### Computed volume per atom, formation energy and lattice parameter b in crystals of space group P2_1

We calculated the volume per atom, formation energy and lattice parameter b of 8 crystals of space group P2_1 with r2SCAN+D3(BJ)-ATM in the unnamed plane-wave code and give the results in the table.

```
crystal	volume per atom (Å³)	formation energy (eV/atom)	b (Å)
TeH6C8	11.934	0.023	6.43
H6C8S	10.409	-0.062	6.02
H6C8O	9.666	-0.136	5.93
SiGeN2O	12.691	-1.268	4.97
H6SeC8	10.914	-0.019	6.16
TiSiN2O	13.905	-1.904	5.00
YTaO4	11.773	-3.513	5.18
YNbO4	11.889	-3.392	5.19
```

The highest formation energy in the set belongs to TeH6C8 at 0.023 eV/atom, the lowest to YTaO4 at −3.513 eV/atom. As a tendency, the crystals with the higher formation energies are also those with the larger lattice parameters b, with some exceptions.

Compare SiGeN2O and YTaO4: the formation energy is −1.268 eV/atom for SiGeN2O and −3.513 eV/atom for YTaO4, while the lattice parameter b is 4.97 Å and 5.18 Å. So here the higher formation energy goes with the smaller lattice parameter b. Taking only the 4 crystals that contain carbon, the mean formation energy comes to −0.049 eV/atom, against −2.519 eV/atom for the remaining ones.